Point defects in crystals that contain cobalt: maximum atomic spin moment and substitution energy

The table lists 10 point defects in crystals that contain cobalt together with their maximum atomic spin moment and substitution energy, as calculated with PBEsol in GPAW.

```
crystal    crystal structure                                                               defect  max. spin moment of an atom (μB)  substitution energy (eV)
Co5Pd                    R32                                           Ru-doped, cell of 24 atoms                              1.82                     0.652
Co5O8                  F-43m                                           Cu-doped, cell of 26 atoms                              2.49                     0.630
AlCo                    R-3m                                           Ga-doped, cell of 32 atoms                              0.65                     0.396
Co                       fcc                                           Ni-doped, cell of 27 atoms                              1.69                    -0.035
FeCo2Si              Heusler                                           Ni-doped, cell of 32 atoms                              2.75                    -0.092
LaCoCuSi2              I-4m2                                           Zn-doped, cell of 25 atoms                              0.44                    -0.101
HfCoSi          half-Heusler                                           Ta-doped, cell of 24 atoms                              0.27                    -0.159
GaCo3               P6_3/mmc                                           Al-doped, cell of 24 atoms                              1.31                    -0.417
SrMnCoAs2              I-4m2                                           Ni-doped, cell of 25 atoms                              1.08                    -0.445
CoF2                P4_2/mnm  In-doped, −1.6% biaxial strain in the (001) plane, cell of 24 atoms                              2.56                    -1.125
```

Ni-doped FeCo2Si comes out on top for maximum atomic spin moment with 2.75 μB, while Ta-doped HfCoSi sits at the bottom with 0.27 μB. We see no clear relation between the maximum atomic spin moment and the substitution energy in this table.